For 19 crystals of two elements, density and volume per atom were calculated with PBEsol+SOC using the unnamed plane-wave code. The results are given below. The mean atomic mass is not a calculated result. It follows from the chemical formula.

| crystal | structure | mean atomic mass (u) | density (g/cm³) | volume per atom (Å³) |
|---|---|---|---|---|
| MnAl3 | Fm-3m | 33.97 | 4.1 | 13.61 |
| CoO | zinc blende | 37.47 | 6.1 | 10.28 |
| BeSe | zinc blende | 43.99 | 4.3 | 16.86 |
| CdF2 | fluorite | 50.14 | 6.4 | 13.01 |
| ZrC | rock salt | 51.62 | 6.7 | 12.72 |
| MgSe | zinc blende | 51.64 | 3.3 | 26.17 |
| MgSe | rock salt | 51.64 | 4.2 | 20.25 |
| ZrN | rock salt | 52.62 | 7.4 | 11.80 |
| SrCl2 | fluorite | 52.84 | 3.2 | 27.50 |
| TiRh | P4/mmm | 75.39 | 8.7 | 14.44 |
| GeSe | rock salt | 75.80 | 5.9 | 21.45 |
| WS2 | R3m | 82.65 | 7.5 | 18.22 |
| GaSb | I-4m2 | 95.74 | 7.0 | 22.81 |
| YTe | rock salt | 108.25 | 6.4 | 28.09 |
| InTe | rock salt | 121.21 | 6.9 | 29.22 |
| SnTe | rock salt | 123.16 | 6.6 | 31.09 |
| NiPt | P4/mmm | 126.89 | 16.4 | 12.81 |
| Ir2P | antifluorite | 138.47 | 16.3 | 14.13 |
| TiPt3 | Cu3Au type | 158.28 | 17.8 | 14.80 |

The data show a tendency for density to increase with mean atomic mass: entries with a higher mean atomic mass mostly have a higher density. The tendency does not hold for SrCl2 compared with CoO. With mean atomic mass values of 52.84 u and 37.47 u, their densities are 3.2 g/cm³ and 6.1 g/cm³, so the density of SrCl2 is lower. Although its atoms are heavier, SrCl2 is less dense than CoO. This is because its atoms take up more room, 27.50 Å³ per atom against 10.28 Å³, and the difference in volume outweighs the difference in mass. The comparison of SnTe with TiRh runs against the tendency too: mean atomic mass is 123.16 u for SnTe and 75.39 u for TiRh, so SnTe has the higher mean atomic mass, but density is 6.6 g/cm³ for SnTe and 8.7 g/cm³ for TiRh, which makes it lower for SnTe. Its heavier atoms would make SnTe denser than TiRh if both packed equally tightly. They do not: the volume per atom of SnTe is 31.09 Å³, that of TiRh 14.44 Å³, and this is what makes SnTe the less dense crystal. Of all entries, TiPt3 shows the highest density (17.8 g/cm³) and SrCl2 the lowest (3.2 g/cm³).